The table below holds calculated values of net spin moment per atom, mean nearest-neighbour distance, surface energy and density of states near the Fermi level for 10 films that contain cobalt. All of them come from PBEsol runs in GPAW 26.7.0.

```
crystal,crystal structure,film,net moment per atom (μB),mean nearest-neighbour distance (Å),surface energy (J/m²),DOS within 0.2 eV of the Fermi level (states/eV per atom)
ZnCoTe2(11-20),R3m,6.2 Å,0.482,2.4733,0.38,0.890
BaCo2As2(101),I4/mmm,7.4 Å,0.000,2.4559,0.99,0.566
InCoAuBi(010),Pmn2_1,21.3 Å,0.032,2.6433,1.02,0.691
CoPd(11-20),WC type,4.0 Å,1.147,2.3924,2.20,1.385
Fe3Co2Ni(110),P4/mmm,4.0 Å,2.098,2.3497,2.36,0.662
CoPt(110),P4/mmm,7.5 Å,1.151,2.5391,2.57,1.452
FeCo(010),Cmmm,16.0 Å,2.194,2.4052,2.65,0.945
CoNi(11-20),R-3m,7.3 Å,1.226,2.3605,2.83,1.327
Co2B(101),I4/mcm,6.4 Å,0.725,2.0401,3.14,1.229
FeCoB(010),Ima2,5.0 Å,1.052,1.9918,3.59,0.907
```

A higher surface energy tends to go with a smaller mean nearest-neighbour distance. InCoAuBi(010) and ZnCoTe2(11-20) go against this tendency: InCoAuBi(010) has the higher surface energy (1.02 J/m² against 0.38 J/m²), yet its mean nearest-neighbour distance is larger (2.6433 Å against 2.4733 Å).